### Defect formation energy and density of states near the Fermi level for a set of point defects in crystals that contain arsenic

We report the defect formation energy and density of states near the Fermi level of 11 point defects in crystals that contain arsenic, calculated at the PBE level with Quantum ESPRESSO.

| crystal | crystal structure | defect | defect formation energy (eV) | DOS within 0.4 eV of the Fermi level (states/eV per atom) |
|---|---|---|---|---|
| BaTi2As2O | P4/mmm | Ti-on-As antisite, cell of 24 atoms | 4.6 | 0.8 |
| SrNi2As2 | I4/mmm | Ni-on-As antisite, +3% biaxial strain in the (001) plane, cell of 25 atoms | 1.6 | 0.7 |
| BaRu2As2 | I4/mmm | Ba interstitial, cell of 26 atoms | 3.9 | 0.4 |
| WMoAsP3 | Cm | W vacancy, cell of 35 atoms | 1.9 | 0.3 |
| Ga2AsN | P3m1 | As interstitial, cell of 37 atoms | 1.6 | 0.2 |
| Sr4Au3PtAs4 | P6_3/mmc | O interstitial, cell of 25 atoms | -2.2 | 0.2 |
| AlGaAsN | R3m | N vacancy, cell of 27 atoms | 0.5 | 0.2 |
| LaAs | rock salt | O interstitial, cell of 33 atoms | -2.1 | 0.1 |
| Ga3InSb2As2 | Pm | Ga interstitial, cell of 33 atoms | 1.2 | 0.1 |
| GaInAsN | P3m1 | O interstitial, cell of 37 atoms | -0.5 | 0.1 |
| GaInBAs3 | P3m1 | Ga-on-In antisite, cell of 24 atoms | -0.6 | 0.1 |

Among all entries, the Ti-on-As antisite in BaTi2As2O has the highest defect formation energy at 4.6 eV, while the O interstitial in Sr4Au3PtAs4 has the lowest at -2.2 eV. Crystals with a higher defect formation energy tend to have a higher density of states near the Fermi level as well. Compared with the O interstitial in Sr4Au3PtAs4, the Ga interstitial in Ga3InSb2As2 has a higher defect formation energy (1.2 eV versus -2.2 eV) and yet a lower density of states near the Fermi level (0.1 states/eV per atom versus 0.2 states/eV per atom). Defect energies are for neutral defects, with atoms exchanged with the pure elements.